Table of volume per atom and density for crystals that contain germanium

The volume per atom and density shown for these 14 crystals that contain germanium come from PBE calculations run in the unnamed plane-wave code. No calculation is needed for the mean atomic mass, which the formula fixes.

| crystal | structure | mean atomic mass (u) | volume per atom (Å³) | density (g/cm³) |
|---|---|---|---|---|
| Be3GeF2 | R-3m | 22.94 | 11.46 | 3.325 |
| GeAs5 | P6/mmm | 74.54 | 33.07 | 3.743 |
| Si5Ge | Pmmm | 35.51 | 15.57 | 3.787 |
| MgGe3N | P3m1 | 51.24 | 18.81 | 4.523 |
| TaSi2Ge3 | P6/mmm | 75.83 | 27.73 | 4.541 |
| GeSbTe3 | P6/mmm | 115.44 | 39.59 | 4.842 |
| Ga2GeO5 | Pmc2_1 | 36.51 | 12.45 | 4.868 |
| GeSe5 | R3m | 77.91 | 26.05 | 4.967 |
| Ba3Ge | Cu3Au type | 121.16 | 40.06 | 5.022 |
| GeSn5Se6 | P-3m1 | 95.00 | 26.79 | 5.889 |
| GeBiS2Br | P4/mmm | 85.13 | 23.93 | 5.907 |
| HgGeSe3 | P4mm | 102.03 | 28.19 | 6.009 |
| TiMoGe4 | P4/mmm | 72.39 | 15.79 | 7.613 |
| W2Ge | cubic Laves | 146.77 | 17.65 | 13.807 |

At 40.06 Å³, the volume per atom of Ba3Ge is the largest in the table. That of Be3GeF2, at 11.46 Å³, is the smallest. A higher mean atomic mass mostly goes with a larger volume per atom. W2Ge runs against this: its mean atomic mass is higher than that of GeAs5 (146.77 u against 74.54 u), yet its volume per atom is smaller (17.65 Å³ against 33.07 Å³).